For 14 aluminium vacancies, the maximum shift of a host atom, density of states near the Fermi level and outward shift of the neighbours below were calculated with PBEsol in VASP 6.6.1.

| crystal | crystal structure | defect | max. shift of a host atom (Å) | DOS within 0.4 eV of the Fermi level (states/eV per atom) | mean outward shift of neighbours (Å) |
|---|---|---|---|---|---|
| Al7Cu | C2/m | Al vacancy (site 4 of 4), cell of 31 atoms | 0.12 | 0.4 | -0.046 |
| YAl3 | P6_3/mmc | Al vacancy, cell of 23 atoms | 0.05 | 0.4 | -0.008 |
| AlRe2 | I4/mmm | Al vacancy, cell of 26 atoms | 0.07 | 0.5 | -0.013 |
| TiAl | WC type | Al vacancy, cell of 35 atoms | 0.02 | 1.1 | 0.010 |
| MnAlGe | P4/nmm | Al vacancy, cell of 23 atoms | 0.12 | 0.5 | -0.048 |
| TiAl2 | I4_1/amd | Al vacancy (next to 6 Al and 6 Ti), cell of 23 atoms | 0.06 | 0.5 | -0.027 |
| CaAl9CoAu | P-6m2 | Al vacancy (2-fold site), cell of 23 atoms | 0.15 | 0.3 | -0.061 |
| Al5Co | P2/m | Al vacancy (next to 8 Al and 4 Co), cell of 35 atoms | 0.56 | 0.4 | -0.060 |
| TiAl6Mo | C2/m | Al vacancy (next to 8 Al, 2 Mo and 2 Ti), cell of 23 atoms | 0.10 | 0.4 | -0.024 |
| NbAl12 | Im-3 | Al vacancy, cell of 25 atoms | 0.22 | 0.5 | -0.010 |
| Hf2Al3 | Fdd2 | Al vacancy (11-fold site), cell of 29 atoms | 0.31 | 0.6 | -0.045 |
| AlGa | C2/m | Al vacancy, cell of 35 atoms | 0.16 | 0.4 | -0.073 |
| Al5Ni2 | C2/m | Al vacancy (next to 10 Al and 2 Ni), cell of 27 atoms | 0.23 | 0.4 | -0.079 |
| Al2Ni | P-3m1 | Al vacancy, cell of 26 atoms | 0.06 | 0.5 | 0.017 |

As a tendency, the outward shift of the neighbours is smaller where the maximum shift of a host atom is larger. The Al vacancy in Hf2Al3 breaks this tendency: its maximum shift of a host atom is larger than that of the Al vacancy in CaAl9CoAu (0.31 Å against 0.15 Å), yet its outward shift of the neighbours is larger (-0.045 Å against -0.061 Å). For the 3 crystals that contain titanium, the mean maximum shift of a host atom is 0.06 Å. For the rest it is 0.19 Å.